### Crystals that contain nickel: calculated density, volume per atom and formation energy

Calculations with LDA in VASP provided the density, volume per atom and formation energy of 9 crystals that contain nickel, which are listed in the table below. Unlike the other columns, the mean atomic mass is obtained from the formula rather than from the calculations.

```
crystal      structure  density (g/cm³)  mean atomic mass (u)  volume per atom (Å³)  formation energy (eV/atom)
Fe2CoNiB4           Pm              7.6                 34.07                 7.476                      -0.487
NiCu              Cmmm              9.7                 61.12                10.493                       0.054
Ni2Cu11Ag3        P3m1              9.9                 71.25                11.937                       0.111
NiCuRu2             Cm             11.3                 81.09                11.966                       0.216
Ni3PdSi3Ge          Pm              7.2                 54.92                12.605                      -0.541
Ni3PtGe4        Pmc2_1             10.1                 82.71                13.572                      -0.415
NiCu3Ag2Sn2         Pm             10.0                 87.81                14.593                      -0.002
K2NiAs2           Cmcm              3.9                 57.35                24.314                      -0.444
Cs2NiAsI          Ima2              5.0                105.27                34.842                      -0.620
```

The highest density in the table belongs to NiCuRu2 (11.3 g/cm³), the lowest to K2NiAs2 (3.9 g/cm³). The density and the formation energy tend to rise together: where the density is higher, the formation energy is mostly higher too. The trend does not hold for Ni3PdSi3Ge and K2NiAs2. Although the density of Ni3PdSi3Ge is higher, at 7.2 g/cm³ compared with 3.9 g/cm³, its formation energy is lower: -0.541 eV/atom against -0.444 eV/atom. A further exception is Ni3PtGe4 against NiCu: its density is higher (10.1 g/cm³ against 9.7 g/cm³), yet its formation energy is lower (-0.415 eV/atom against 0.054 eV/atom). Although the density of Ni3PtGe4 (10.1 g/cm³) is close to that of NiCu3Ag2Sn2 (10.0 g/cm³), their formation energy differs clearly: -0.415 eV/atom against -0.002 eV/atom.

Whether each of these crystals can actually be made is not established by such calculations. Some are known only on paper.